In the following table, 8 crystals of four elements are compared by their Fermi velocity, maximum atomic spin moment, degree of spin polarisation near the Fermi level and density of states near the Fermi level. These values come from calculations with BLYP in VASP 6.6.1. The crystal structures used here had been relaxed beforehand with a different method, PBEsol.

| crystal | mean Fermi velocity (×10⁵ m/s) | max. spin moment of an atom (μB) | degree of spin polarisation (%) | DOS within 0.2 eV of the Fermi level (states/eV per atom) |
|---|---|---|---|---|
| FeCoPtRh | 3.0 | 2.80 | 1.92 | 1.2 |
| FeCoPdIr | 3.2 | 2.69 | 7.52 | 1.1 |
| MnFeCoPd | 2.5 | 2.18 | 16.73 | 1.6 |
| FeCoNiPt | 3.8 | 2.81 | 34.63 | 0.7 |
| MnFeCoPt | 2.6 | 2.00 | 42.00 | 1.5 |
| FeCoNiPd | 3.8 | 2.82 | 56.42 | 0.7 |
| FeCoCuPd | 3.1 | 2.86 | 62.30 | 0.8 |
| FeCoAuPd | 3.1 | 2.95 | 69.75 | 0.9 |

When the crystals are compared, those with a larger maximum atomic spin moment usually also show a higher degree of spin polarisation near the Fermi level, though there may be exceptions. An exception is FeCoPtRh: its maximum atomic spin moment is larger than that of MnFeCoPt (2.80 μB against 2.00 μB), yet its degree of spin polarisation near the Fermi level is lower (1.92 % against 42.00 %). The degree of spin polarisation near the Fermi level ranges from 1.92 % for FeCoPtRh up to 69.75 % for FeCoAuPd. FeCoPtRh and FeCoNiPt are almost equal in maximum atomic spin moment, at 2.80 μB and 2.81 μB, yet they differ clearly in degree of spin polarisation near the Fermi level, which is 1.92 % for FeCoPtRh and 34.63 % for FeCoNiPt.

Whether all of these crystals can be made is not something these calculations can show. Some of them exist only on paper.